**Computed density and volume per atom of crystals of three elements**

Below are calculated density and volume per atom for 9 crystals of three elements. The calculations used rigid-ion Morse and ran in LAMMPS. Unlike the other values, the mean atomic mass is fixed by the formula alone.

| crystal | structure | density (g/cm³) | volume per atom (Å³) | mean atomic mass (u) |
|---|---|---|---|---|
| Ba3GeO5 | I4/mcm | 5.905 | 17.6 | 62.7 |
| SrTiO3 | P4mm | 5.048 | 12.1 | 36.7 |
| ZrCoO3 | R-3 | 5.484 | 12.0 | 39.6 |
| MgZn3O4 | Pmc2_1 | 5.030 | 11.7 | 35.6 |
| Zn2SnO4 | Imma | 6.581 | 11.3 | 44.8 |
| ZrTi3O8 | Immm | 4.530 | 11.1 | 30.2 |
| CaFe2O4 | Cmcm | 4.964 | 10.3 | 30.8 |
| Al4SnO8 | C2/m | 4.439 | 10.2 | 27.3 |
| SiGe3O8 | Pmmm | 5.660 | 9.1 | 31.2 |

As a rule, the volume per atom goes up with the mean atomic mass. It is a tendency, not a law. Not every crystal fits. Zn2SnO4 has a higher mean atomic mass than SrTiO3, 44.8 u against 36.7 u. Yet its volume per atom is smaller, 11.3 Å³ against 12.1 Å³. Ba3GeO5 has the largest volume per atom in the table, at 17.6 Å³. SiGe3O8 has the smallest, at 9.1 Å³.